## Crystals that contain selenium: maximum atomic spin moment and density of states near the Fermi level

This table summarizes calculated values of maximum atomic spin moment and density of states near the Fermi level for 8 crystals that contain selenium. Each value comes from r2SCAN, as implemented in VASP 6.6.1. All calculations start from crystal structures that were first relaxed with rVV10.

| crystal | structure | max. spin moment of an atom (μB) | DOS within 0.2 eV of the Fermi level (states/eV per atom) |
|---|---|---|---|
| MoSn2Se6 | C2/m | 1.51 | 0.352 |
| VPtSe2S2 | C2/m | 1.48 | 0.414 |
| NbFeTe2Se2 | P-6m2 | 3.00 | 0.642 |
| Zr2MoSe6 | C2/m | 1.84 | 0.358 |
| NbFeSe2S2 | P-6m2 | 2.47 | 0.619 |
| CrSe2 | P-3m1 | 2.92 | 0.502 |
| ReWTe2Se2 | P3m1 | 1.03 | 0.312 |
| VSe2 | P-3m1 | 1.37 | 0.490 |

A larger maximum atomic spin moment generally goes along with a higher density of states near the Fermi level in this set. An example of an exception is provided by MoSn2Se6 and VSe2. The maximum atomic spin moment is larger for MoSn2Se6 (1.51 μB) than for VSe2 (1.37 μB), but the density of states near the Fermi level is lower for MoSn2Se6, at 0.352 states/eV per atom against 0.490 states/eV per atom. The density of states near the Fermi level ranges from 0.312 states/eV per atom for ReWTe2Se2 to 0.642 states/eV per atom for NbFeTe2Se2.